Calculated Poisson's ratio, longitudinal speed of sound and elastic constant C33 for crystals that contain sulfur

For 14 crystals that contain sulfur, the Poisson's ratio, longitudinal speed of sound and elastic constant C33 were calculated with PBE using CP2K. The values are given below.

| crystal | Poisson's ratio | longitudinal speed of sound (km/s) | C33 (GPa) |
|---|---|---|---|
| ZrHfS4 (I-4m2) | 0.262 | 4.481 | 42 |
| LiYS2 (R-3m) | 0.243 | 5.214 | 73 |
| Pb7Se3S4 (R-3m) | 0.252 | 3.448 | 77 |
| Sn2SeS (R-3m) | 0.246 | 4.124 | 78 |
| Zn2SeS (P-4m2) | 0.297 | 4.745 | 88 |
| LiScS2 (R-3m) | 0.226 | 6.255 | 88 |
| Ge3Se2S (P-3m1) | 0.202 | 4.820 | 102 |
| ZnHgS2 (R3m) | 0.335 | 3.851 | 109 |
| LiInS (P4/mmm) | 0.251 | 3.774 | 123 |
| MnZnSO (P3m1) | 0.356 | 5.416 | 136 |
| CdPtS2 (P4/mmm) | 0.337 | 4.227 | 202 |
| WS3 (P6/mmm) | 0.264 | 5.589 | 204 |
| PdS (P4_2/mmc) | 0.402 | 4.617 | 216 |
| PtS (P4_2/mmc) | 0.379 | 4.234 | 293 |

Poisson's ratio and elastic constant C33 follow each other loosely: the crystals with a higher Poisson's ratio are mostly those with a higher elastic constant C33. An exception is found for ZrHfS4 and Ge3Se2S: ZrHfS4 has the higher Poisson's ratio of the two (0.262 against 0.202), yet its elastic constant C33 is lower (42 GPa against 102 GPa).

The same is seen when Zn2SeS is compared with LiInS. Although the Poisson's ratio of Zn2SeS is higher (0.297 vs. 0.251), the elastic constant C33 of Zn2SeS is lower, at 88 GPa compared with 123 GPa for LiInS. A pair with nearly identical Poisson's ratio is ZrHfS4 and WS3, at 0.262 and 0.264. Their values of elastic constant C33, 42 GPa and 204 GPa, are quite different. In terms of elastic constant C33, PtS comes out on top with 293 GPa, and ZrHfS4 at the bottom with 42 GPa.